Using GPAW with GLLB-SC, the band gap and effective hole mass were calculated for 6 sheets that contain selenium. The table below shows what came out. The crystal structures used here were relaxed beforehand with a different method, PBE+D3(BJ).

| crystal | form | band gap (eV) | hole mass (mₑ) |
|---|---|---|---|
| ZrHfSe4 | single layer | 1.109 | 0.2 |
| ZrSeS | 3 layers | 1.149 | 0.3 |
| Sn2SeS3 | single layer | 2.002 | 0.5 |
| InBiSe3 | 3 layers | 1.117 | 0.6 |
| YInSe2S | 3 layers | 0.917 | 0.7 |
| GaInSe2 | 4 layers | 1.133 | 1.6 |

Sorting the crystals by effective hole mass does not bring any order into the band gap. In this table, the two properties are not clearly related. The 3 crystals that contain indium have a mean band gap of 1.056 eV, while the rest have a mean of 1.420 eV. The crystal with the largest band gap is Sn2SeS3 (2.002 eV), and the one with the smallest band gap is YInSe2S (0.917 eV).